### Calculated band gaps of crystals that contain oxygen

Using SIESTA with LDA, we computed the band gaps for a set of 9 crystals that contain oxygen, listed in the table that follows. The geometries used here come from an earlier relaxation with r2SCAN. The mean atomic mass listed for each crystal is fixed by its formula and is not an outcome of the calculations.

| crystal | structure | mean atomic mass (u) | band gap (eV) |
|---|---|---|---|
| NaNbSnBiO6 | F-43m | 53.96 | 0.0 |
| MnFe2O4 | spinel | 32.95 | 0.0 |
| SiO2 | Pa-3 | 20.03 | 4.4 |
| BaTiO3 | cubic perovskite | 46.64 | 1.7 |
| SrBi2O6 | P-31m | 66.84 | 1.1 |
| Sc2AlInO6 | R3 | 32.77 | 3.8 |
| HfO2 | Pca2_1 | 70.16 | 4.2 |
| TiNb2WO8 | Pm | 45.46 | 0.0 |
| ScAl2SiNO | R-3m | 26.17 | 0.0 |

The mean atomic mass hardly separates MnFe2O4 from Sc2AlInO6 (32.95 u against 32.77 u), while the band gap does, at 0.0 eV and 3.8 eV. There is no clear link between the mean atomic mass and the band gap in these results.